# Density, volume per atom and density of states near the Fermi level for crystals that contain gallium

Below are the density, volume per atom and density of states near the Fermi level of 10 crystals that contain gallium. These were computed, not measured. We used r2SCAN as run in VASP. The mean atomic mass was not a result of the calculations. It followed from the formula.

| crystal | density (g/cm³) | volume per atom (Å³) | DOS within 0.2 eV of the Fermi level (states/eV per atom) | mean atomic mass (u) |
|---|---|---|---|---|
| CaLiGa (P-6m2) | 2.8 | 23.2 | 0.760 | 39 |
| Ga2SbP3 (I-4m2) | 4.2 | 23.4 | 0.355 | 59 |
| YGa6 (Pm-3m) | 4.2 | 28.5 | 0.615 | 72 |
| AlGa2InP2N2 (P2) | 4.7 | 16.4 | 0.048 | 46 |
| Ga3SbS4 (I4/mmm) | 4.8 | 19.7 | 0.422 | 57 |
| AlGa2As2N (Cm) | 5.0 | 18.2 | 0.017 | 55 |
| Ga2TeS (R-3m) | 5.8 | 21.4 | 0.425 | 75 |
| GaBSbN (P3m1) | 5.9 | 15.2 | 0.118 | 54 |
| LaGa3Pd2 (P6/mmm) | 8.5 | 18.3 | 0.384 | 93 |
| GaBi (R-3m) | 8.8 | 26.4 | 0.533 | 139 |

A larger volume per atom generally went with a higher density of states near the Fermi level. This was a tendency, not a strict rule. An exception appeared with Ga2SbP3. Its volume per atom of 23.4 Å³ exceeded the 19.7 Å³ of Ga3SbS4. Its density of states near the Fermi level of 0.355 states/eV per atom was nonetheless lower than that of Ga3SbS4, which was 0.422 states/eV per atom. The 3 crystals that contain nitrogen had a mean density of states near the Fermi level of 0.061 states/eV per atom. The others averaged 0.499 states/eV per atom. The density of states near the Fermi level ranged from 0.017 states/eV per atom for AlGa2As2N to 0.760 states/eV per atom for CaLiGa. By volume per atom, CaLiGa and Ga2SbP3 were almost twins, with 23.2 Å³ and 23.4 Å³. By density of states near the Fermi level they were not, with 0.760 states/eV per atom and 0.355 states/eV per atom.